**Table of substitution energy, distance to the site's neighbours and change in volume per atom for point defects in crystals that contain zirconium**

This table contains 20 point defects in crystals that contain zirconium. For each, the substitution energy, distance to the site's neighbours and change in volume per atom were calculated with rVV10 in the unnamed plane-wave code.

| crystal | crystal structure | defect | substitution energy (eV) | mean distance to neighbours (Å) | change in volume (%) |
|---|---|---|---|---|---|
| ZrTiS4 | P-3m1 | Nb-doped, cell of 24 atoms | 1.6 | 2.5032 | -2.2 |
| ZrSnS4 | P-3m1 | Ti-doped, cell of 24 atoms | 1.0 | 2.4924 | -1.8 |
| Zr2TeSe2S | P3m1 | Ta-doped, cell of 24 atoms | 1.7 | 2.6599 | -1.7 |
| ZrSeS | Cm | Al-doped, cell of 36 atoms | 2.9 | 2.5564 | -1.4 |
| ZrHfTe2Se2 | P2/m | S-doped, cell of 24 atoms | -1.3 | 2.5670 | -1.3 |
| ZrS2 | CdI2 type | Ag-doped, cell of 27 atoms | 6.6 | 2.6254 | -1.3 |
| ZrWTe2S2 | P-6m2 | Se-doped, cell of 24 atoms | -0.6 | 2.5861 | -1.1 |
| ZrI2Cl2 | P2/c | S-doped, cell of 30 atoms | 2.0 | 2.4608 | -1.0 |
| Zr3TiTe7Se | P3m1 | P-doped, cell of 36 atoms | 0.5 | 2.5576 | -0.9 |
| ZrTiSe4 | P2/m | As-doped, cell of 24 atoms | 1.6 | 2.6437 | -0.9 |
| ZrHf2Se4S2 | Cm | As-doped, cell of 27 atoms | 2.5 | 2.6904 | -0.9 |
| ZrHfTiS6 | P3m1 | P-doped, cell of 36 atoms | 2.6 | 2.5900 | -0.8 |
| Zr3Te2 | I4/mmm | Br-doped, cell of 25 atoms | -0.3 | 2.9179 | -0.6 |
| Zr2TiWTe8 | P-1 | Ta-doped, cell of 36 atoms | 1.5 | 2.8748 | -0.3 |
| ZrHf3S8 | P-3m1 | Y-doped, cell of 36 atoms | 0.3 | 2.7048 | 0.5 |
| Zr2Hf3Se7S3 | P3m1 | Br-doped, cell of 45 atoms | 0.4 | 2.8759 | 0.5 |
| ZrMo3Te8 | Pm | Br-doped, cell of 24 atoms | -0.6 | 2.8799 | 0.6 |
| ZrSnTe4 | P-3m1 | Bi-doped, cell of 24 atoms | 0.2 | 3.1088 | 1.0 |
| Zr3PtTe4S4 | Pm | Br-doped, cell of 24 atoms | -0.1 | 3.0112 | 1.6 |
| Zr2Hf3SeS9 | Cm | I-doped, cell of 30 atoms | 0.9 | 2.9968 | 2.9 |

Ordering the crystals by distance to the site's neighbours shows that the change in volume per atom is generally larger where the distance to the site's neighbours is larger. The tendency does not hold for Ta-doped Zr2TeSe2S compared with P-doped Zr3TiTe7Se. Although the distance to the site's neighbours of Ta-doped Zr2TeSe2S is larger, at 2.6599 Å against 2.5576 Å, its change in volume per atom of -1.7 % is smaller than the -0.9 % of P-doped Zr3TiTe7Se.

The energies listed are for neutral defects, taking the pure elements as the source and sink of atoms.